The mean nearest-neighbour distance and density of crystals of space group I4mm

This table holds calculated values of the mean nearest-neighbour distance and density for 6 crystals of space group I4mm, obtained with LDA in VASP 6.6.1. We take the mean atomic mass directly from the formula rather than from the calculations.

```
crystal     mean nearest-neighbour distance (Å)  mean atomic mass (u)  density (g/cm³)
TaVO5                                     1.787                 44.56             4.43
Sr4BiSb                                   3.328                113.54             5.29
Ba4BiSb                                   3.516                146.68             5.94
ZnCd4Te2S3                                2.575                 86.64             6.61
SrPdGe3                                   2.628                 82.39             6.90
In4BiSb3                                  2.994                129.19             7.82
```

Crystals with a higher mean atomic mass tend to have a larger mean nearest-neighbour distance as well, though the relation is not strict. The tendency does not hold for ZnCd4Te2S3 and SrPdGe3. With 86.64 u against 82.39 u, ZnCd4Te2S3 has the higher mean atomic mass, yet its mean nearest-neighbour distance is smaller: 2.575 Å against 2.628 Å. The mean nearest-neighbour distance ranges from 1.787 Å for TaVO5 to 3.516 Å for Ba4BiSb.